The ionisation energy, minimum direct gap and electron affinity given below were computed for 7 films that contain lead at the RPBE level, with VASP used for all runs. Structural relaxation was done separately with PBEsol, and the relaxed structures were used as input.

| crystal | crystal structure | film | ionisation energy (eV) | minimum direct gap (eV) | electron affinity (eV) |
|---|---|---|---|---|---|
| SnPb2Se3(11-20) | P-3m1 | 8.5 Å | 4.30 | 0.935 | 3.493 |
| Pb5Se4S(110) | I4/mmm | 12.1 Å | 4.24 | 0.998 | 3.246 |
| Pb6SeS5(010) | C2/m | 12.6 Å | 4.33 | 1.096 | 3.257 |
| Pb5Te2Se2S(11-20) | R3m | 8.8 Å | 4.61 | 1.154 | 3.530 |
| CdPbSe2(11-20) | R-3m | 8.3 Å | 4.71 | 1.540 | 3.580 |
| PbCl2(110) | fluorite | 4.9 Å | 6.72 | 3.992 | 2.977 |
| PbF2(010) | Pnma | 9.6 Å | 5.91 | 4.299 | 1.662 |

Ionisation energy and minimum direct gap follow each other loosely: the crystals with a higher ionisation energy are mostly those with a larger minimum direct gap. An exception is found for SnPb2Se3(11-20) and Pb5Se4S(110): SnPb2Se3(11-20) has the higher ionisation energy of the two (4.30 eV against 4.24 eV), yet its minimum direct gap is smaller (0.935 eV against 0.998 eV).